Each row gives one of 8 crystals that contain dysprosium, with the formation energy and maximum atomic spin moment calculated with PBEsol in VASP 6.6.1.

```
crystal     structure  formation energy (eV/atom)  max. spin moment of an atom (μB)
DyMg        CsCl type                        0.08                              4.65
DyFeCo4         P-6m2                       −0.10                              4.59
DyMn2Si2       I4/mmm                       −0.65                              4.67
CeDyFe2Si2       P4mm                       −0.68                              4.70
DyIr3B2        P6/mmm                       −0.68                              4.68
DyLuIr6B4      P6/mmm                       −0.69                              4.69
RbDyPdO3         Imm2                       −1.80                              4.79
DyAlO3           R-3c                       −3.35                              4.83
```

Of the crystals listed, DyMg has the highest formation energy, at 0.08 eV/atom, and DyAlO3 the lowest, at −3.35 eV/atom. In most cases, a crystal with a higher formation energy has a smaller maximum atomic spin moment. DyMg runs against this: its formation energy is higher than that of DyFeCo4 (0.08 eV/atom against −0.10 eV/atom), yet its maximum atomic spin moment is larger (4.65 μB against 4.59 μB).